## Calculated change in volume per atom and substitution energy for point defects in crystals that contain sulfur

This entry collects change in volume per atom and substitution energy of 10 point defects in crystals that contain sulfur, each obtained with PBE+D3(BJ) in the unnamed code.

| crystal | crystal structure | defect | change in volume (%) | substitution energy (eV) |
|---|---|---|---|---|
| W2MoS6 | Cm | V-doped, cell of 36 atoms | -1.230 | -0.037 |
| HfS2 | CdI2 type | Ti-doped, cell of 27 atoms | -1.752 | 0.983 |
| Bi3Te2S | P-3m1 | O-doped, cell of 36 atoms | -1.746 | -0.514 |
| ZrTiSe2S2 | P3m1 | Br-doped, cell of 36 atoms | 1.069 | -0.008 |
| NbWMo2S8 | Pm | As-doped, cell of 36 atoms | -0.455 | 1.921 |
| TaSeS | P3m1 | I-doped, cell of 36 atoms | 1.545 | 0.063 |
| Ga3InSe3S | P3m1 | Cd-doped, +2% biaxial strain in the (0001) plane, cell of 32 atoms | -1.629 | 0.895 |
| WSeS | C2/m | Bi-doped, cell of 24 atoms | 2.703 | 2.377 |
| Hf3TeSe4S | P3m1 | Br-doped, cell of 36 atoms | -0.406 | -0.952 |
| HfSeS | P-3m1 | I-doped, cell of 48 atoms | 0.616 | 0.179 |

The substitution energy and the change in volume per atom show no clear relation in this table. Bi-doped WSeS has the highest substitution energy in the table (2.377 eV), and Br-doped Hf3TeSe4S has the lowest substitution energy (-0.952 eV). The defects are neutral, and their energies are for atoms exchanged with the pure elements.